# Maximum gap near the Fermi level and change in volume per atom of point defects in crystals that contain sulfur

We report the maximum gap near the Fermi level and change in volume per atom of 15 point defects in crystals that contain sulfur. The values were obtained from r2SCAN calculations in the unnamed plane-wave code.

```
crystal     crystal structure                      defect  max. gap near the Fermi level (eV)  change in volume (%)
MgS                 rock salt  Se-doped, cell of 32 atoms                                 3.4                  1.01
ZnS                       R3m  Al-doped, cell of 40 atoms                                 2.7                  0.58
MgZn2CdS4                P3m1  Al-doped, cell of 32 atoms                                 2.5                 −0.43
Ga2S3                      Cc  Cl-doped, cell of 30 atoms                                 1.7                  1.67
RbLaS2                   R-3m  As-doped, cell of 28 atoms                                 1.6                  1.17
MgIn4HgS8               F-43m  Au-doped, cell of 56 atoms                                 1.1                 −0.54
Pb7Se2S5                  P-1  Al-doped, cell of 28 atoms                                 0.9                 −0.69
Rb2MnS2                  Ibam  Bi-doped, cell of 30 atoms                                 0.9                  3.91
CuSbS2                   Pnma  Pd-doped, cell of 32 atoms                                 0.7                  0.76
La3SO3                    R-3  As-doped, cell of 28 atoms                                 0.7                  1.36
ThS2                     Pnma  Sb-doped, cell of 24 atoms                                 0.6                  3.23
Pb6Te2Se3S               P3m1  In-doped, cell of 36 atoms                                 0.3                 −0.78
Cu2GeSe2S              Cmc2_1   P-doped, cell of 36 atoms                                 0.3                 −0.23
Ge4Te3S                    Cm                    12.5% Ga                                 0.3                 −0.77
CdHgTeS                 P-4m2  Cl-doped, cell of 32 atoms                                 0.2                  2.31
```

Of all crystals listed, Bi-doped Rb2MnS2 has the largest change in volume per atom (3.91 %), while In-doped Pb6Te2Se3S has the smallest change in volume per atom (−0.78 %). In this table, the change in volume per atom and the maximum gap near the Fermi level show no clear relation.